Computed distance to the site's neighbours and change in volume per atom for point defects in crystals that contain nitrogen

The values in the table below are the distance to the site's neighbours and change in volume per atom of 7 point defects in crystals that contain nitrogen, calculated with rSCAN using GPAW 26.7.0.

```
crystal	crystal structure	defect	mean distance to neighbours (Å)	change in volume (%)
AlGa5P2N4	Cm	25% C	2.0381	0.81
AlIn5N6	P-4m2	16.7% C	2.1330	2.18
HfN	rock salt	25% Li	2.2262	-4.59
Ti2Nb3N5	P-6m2	25% Hf	2.2600	2.01
ZrHfN2	P-6m2	25% C	2.2756	2.11
VN	NiAs type	25% S	2.3443	12.19
YScAlN3	P3m1	16.7% Se	2.7488	10.75
```

The largest distance to the site's neighbours belongs to YScAlN3 with 16.7% Se and the smallest distance to the site's neighbours belongs to AlGa5P2N4 with 25% C, with values of 2.7488 Å and 2.0381 Å. The distance to the site's neighbours follows the change in volume per atom fairly well, in the sense that crystals whose change in volume per atom is larger mostly have a larger distance to the site's neighbours too. AlIn5N6 with 16.7% C and Ti2Nb3N5 with 25% Hf go against the trend. With a change in volume per atom of 2.18 %, AlIn5N6 with 16.7% C lies above Ti2Nb3N5 with 25% Hf at 2.01 %, while its distance to the site's neighbours is smaller, at 2.1330 Å against 2.2600 Å.